# Calculated substitution energy, change in volume per atom and distance to the site's neighbours for point defects in crystals that contain oxygen

Below are the substitution energy, change in volume per atom and distance to the site's neighbours of 15 point defects in crystals that contain oxygen. They were calculated with the unnamed code, using PBE.

| crystal | crystal structure | defect | substitution energy (eV) | change in volume (%) | mean distance to neighbours (Å) |
|---|---|---|---|---|---|
| SrCu2O3 | Pmmn | Y-doped, cell of 48 atoms | -1.654 | -1.44 | 2.45 |
| Ti3WO8 | Cmmm | V-doped, cell of 24 atoms | 1.601 | -0.45 | 2.00 |
| ZrHf3O8 | Amm2 | Sc-doped, cell of 24 atoms | 2.667 | 0.07 | 2.10 |
| GaCuSiO4 | Cc | Mn-doped, cell of 42 atoms | -1.095 | 0.61 | 2.05 |
| Mg2CdO3 | P-3m1 | N-doped, cell of 24 atoms | 5.090 | 0.71 | 2.26 |
| LaNbO4 | I4_1/a | Sn-doped, cell of 24 atoms | 6.592 | 0.72 | 1.99 |
| Li2ZrTeO6 | R3 | Cu-doped, cell of 40 atoms | 3.458 | 0.86 | 1.98 |
| BaSrTi2O6 | P4mm | Na-doped, cell of 40 atoms | 4.386 | 1.09 | 2.85 |
| LuScAl2O6 | P-3m1 | F-doped, cell of 30 atoms | 1.609 | 1.27 | 1.91 |
| MgGa2O4 | Imma | In-doped, cell of 56 atoms | 1.020 | 1.46 | 2.07 |
| ZrHfTi2O8 | Pmm2 | Nb-doped, cell of 24 atoms | 1.322 | 1.61 | 2.02 |
| KCaCO3F | P-6m2 | Ba-doped, cell of 28 atoms | 0.816 | 2.33 | 2.78 |
| Al2GaInO6 | Cm | Zn-doped, cell of 30 atoms | 5.476 | 2.61 | 2.19 |
| Mg2Zn3O5 | R3m | As-doped, cell of 40 atoms | 4.993 | 3.56 | 2.32 |
| GeSnO4 | Cmmm | Sb-doped, cell of 24 atoms | 1.159 | 5.08 | 2.06 |

The distance to the site's neighbours showed no clear dependence on change in volume per atom across the table. The calculated distance to the site's neighbours was largest for Na-doped BaSrTi2O6 (2.85 Å) and smallest for F-doped LuScAl2O6 (1.91 Å).

All defects were treated as neutral. Their energies referred to atoms exchanged with the pure elements.